I used UPET with PET-OMat-S+D3(BJ) to calculate the minimum optical phonon frequency and density of 10 crystals that contain selenium, and the table lists the results.

```json
[
  {"crystal": "Mg8Te7Se", "structure": "Pmm2", "min. optical phonon at Γ (cm⁻¹)": 24.3, "density (g/cm³)": 3.8},
  {"crystal": "Sn3Se4S2", "structure": "C2/m", "min. optical phonon at Γ (cm⁻¹)": 55.7, "density (g/cm³)": 5.5},
  {"crystal": "LiGeBSe4", "structure": "I-4", "min. optical phonon at Γ (cm⁻¹)": 71.4, "density (g/cm³)": 4.4},
  {"crystal": "YCuSe2", "structure": "P2_1/c", "min. optical phonon at Γ (cm⁻¹)": 62.3, "density (g/cm³)": 6.4},
  {"crystal": "GeSn2Se6", "structure": "C2/m", "min. optical phonon at Γ (cm⁻¹)": 50.7, "density (g/cm³)": 6.0},
  {"crystal": "Sc2SeS2", "structure": "P-3m1", "min. optical phonon at Γ (cm⁻¹)": -29.5, "density (g/cm³)": 2.9},
  {"crystal": "BeCd5SeS5", "structure": "Cm", "min. optical phonon at Γ (cm⁻¹)": 37.0, "density (g/cm³)": 4.8},
  {"crystal": "WSeS", "structure": "P6_3mc", "min. optical phonon at Γ (cm⁻¹)": 23.4, "density (g/cm³)": 8.7},
  {"crystal": "InBi3Te3Se3", "structure": "R3m", "min. optical phonon at Γ (cm⁻¹)": 21.0, "density (g/cm³)": 7.5},
  {"crystal": "Hg2SeS", "structure": "Pmc2_1", "min. optical phonon at Γ (cm⁻¹)": 19.3, "density (g/cm³)": 7.7}
]
```

The density is highest for WSeS and lowest for Sc2SeS2, with values of 8.7 g/cm³ and 2.9 g/cm³. In this table, the minimum optical phonon frequency and the density show no clear relation to each other. The phonon frequencies are tabulated below. By the usual convention, a negative value marks an imaginary frequency, which indicates that the structure is not stable in this arrangement.